Density of states near the Fermi level, mean nearest-neighbour distance and density of crystals that contain carbon

I ran rev-vdW-DF2 calculations in VASP for 9 crystals that contain carbon and collected their density of states near the Fermi level, mean nearest-neighbour distance and density in the table below. I derived the mean atomic mass from each formula. It is not an output of the calculations.

| crystal | mean atomic mass (u) | DOS within 0.2 eV of the Fermi level (states/eV per atom) | mean nearest-neighbour distance (Å) | density (g/cm³) |
|---|---|---|---|---|
| SnB4C2 (R3m) | 27 | 0.17 | 1.76 | 4.685 |
| TiSi3C4 (Pmm2) | 23 | 0.17 | 1.74 | 3.025 |
| SnC (P3m1) | 65 | 0.23 | 2.07 | 6.494 |
| Si3Ge2SnC2 (R3m) | 47 | 0.24 | 2.15 | 4.781 |
| Si3SnC2 (P3m1) | 38 | 0.26 | 2.04 | 4.195 |
| GeSn2C2 (Imm2) | 67 | 0.36 | 2.12 | 6.274 |
| TiSi2C3 (Imm2) | 23 | 0.43 | 1.80 | 3.420 |
| Nb2Mo2As3C (P3m1) | 77 | 0.44 | 2.46 | 8.392 |
| Tl2PbC2 (P-3m1) | 128 | 0.70 | 2.53 | 10.982 |

In general, a higher mean atomic mass goes with a higher density in this set, with some exceptions. One exception is Si3SnC2: its mean atomic mass is higher than that of SnB4C2 (38 u against 27 u), yet its density is lower (4.195 g/cm³ against 4.685 g/cm³). The atoms of Si3SnC2 are heavier than those of SnB4C2, yet Si3SnC2 is less dense. Each atom takes up more room (14.976 Å³ against 9.417 Å³), and that explains it.